**Results for films with (100) faces: band gap, electron affinity and ionisation energy**

For 13 films with (100) faces, the table gives the band gap, electron affinity and ionisation energy as we calculate them with PBEsol, using Quantum ESPRESSO.

| crystal | crystal structure | film | band gap (eV) | electron affinity (eV) | ionisation energy (eV) |
|---|---|---|---|---|---|
| Ga3SbAs2(100) | C2 | 12.4 Å | 0.629 | 4.12 | 4.7 |
| Hf2N2O(100) | C2/m | 11.1 Å | 1.812 | 2.95 | 4.8 |
| Ga2AsP(100) | P-4m2 | 13.7 Å | 0.696 | 4.34 | 5.0 |
| Ga3As2N(100) | Imm2 | 7.5 Å | 1.291 | 3.96 | 5.2 |
| Zn5Te2Se3(100) | Imm2 | 8.2 Å | 1.842 | 3.63 | 5.5 |
| MgZn3CdSe5(100) | Imm2 | 6.1 Å | 1.660 | 3.93 | 5.6 |
| GaCu2BS4(100) | I-4 | 5.1 Å | 0.910 | 4.70 | 5.6 |
| Ta2O5(100) | Pmmn | 5.8 Å | 2.347 | 3.78 | 6.1 |
| ZrHfO4(100) | I-4m2 | 6.0 Å | 3.658 | 2.84 | 6.5 |
| ScAlGa2O6(100) | – | 12 Å, Sc at the surface | 3.466 | 3.08 | 6.5 |
| SiGeN2O(100) | – | 10 Å, N at the surface | 2.889 | 3.91 | 6.8 |
| NbGaO4(100) | I-4m2 | 7.6 Å | 2.980 | 4.27 | 7.2 |
| SiO2(100) | P4_32_12 | 7.6 Å | 5.649 | 2.40 | 8.1 |

Sorting the rows by band gap shows that the electron affinity mostly drops along the way, so a larger band gap tends to mean a smaller electron affinity. The tendency does not hold for NbGaO4(100) and Hf2N2O(100). Although NbGaO4(100) has the larger band gap of the two, 2.980 eV against 1.812 eV, its electron affinity of 4.27 eV is larger than the 2.95 eV of Hf2N2O(100). The 7 crystals that contain oxygen have a mean electron affinity of 3.32 eV, the others one of 4.11 eV.